# A table of defect formation energy, outward shift of the neighbours, maximum gap near the Fermi level and maximum shift of a host atom for nitrogen vacancies

For 9 nitrogen vacancies, the defect formation energy, outward shift of the neighbours, maximum gap near the Fermi level and maximum shift of a host atom were calculated with PBE in the unnamed plane-wave code, and the results are collected below.

```
crystal    crystal structure                                                                                         defect  defect formation energy (eV)  mean outward shift of neighbours (Å)  max. gap near the Fermi level (eV)  max. shift of a host atom (Å)
YSc2InN4                 R3m                                             N vacancy (next to 3 In and 3 Y), cell of 31 atoms                           1.9                                 0.032                                 0.4                          0.057
Al5GaN6                   Cm                                                      N vacancy (site 3 of 6), cell of 35 atoms                           5.8                                −0.018                                 2.5                          0.061
Y2ScAlN4                 R3m                                                      N vacancy (site 1 of 8), cell of 47 atoms                           3.3                                 0.067                                 0.2                          0.068
Ge3N4                 P6_3/m                                                      N vacancy (site 2 of 2), cell of 27 atoms                           2.3                                −0.095                                 0.4                          0.117
Si3Ge3N8                Imm2                                                      N vacancy (site 4 of 4), cell of 27 atoms                           3.9                                 0.030                                 0.8                          0.126
In2PN                  P-4m2                                                                    N vacancy, cell of 31 atoms                           0.4                                 0.074                                 0.3                          0.159
Al2InN3               Cmc2_1                                                      N vacancy (3-fold site), cell of 47 atoms                           4.2                                 0.105                                 2.2                          0.206
Zn2GeSnN4                 Pc                                                      N vacancy (site 1 of 4), cell of 31 atoms                           1.7                                 0.035                                 1.4                          0.244
InAlN2                  P3m1  N vacancy (next to 3 Al and 1 In), +1.5% biaxial strain in the (0001) plane, cell of 35 atoms                           3.3                                 0.117                                 1.4                          0.362
```

The maximum shift of a host atom and the outward shift of the neighbours largely go together: a larger maximum shift of a host atom usually comes with a larger outward shift of the neighbours. Not every pair fits, however. Compared with the N vacancy in YSc2InN4, the N vacancy in Ge3N4 has the larger maximum shift of a host atom, 0.117 Å against 0.057 Å, and still its outward shift of the neighbours of −0.095 Å is smaller than the 0.032 Å of the N vacancy in YSc2InN4. Averaged over the 4 crystals that contain indium, the outward shift of the neighbours comes to 0.082 Å. For the remaining crystals the mean is 0.004 Å. Among these crystals, the N vacancy in Ge3N4 has the smallest outward shift of the neighbours, −0.095 Å, and the N vacancy in InAlN2 the largest, 0.117 Å.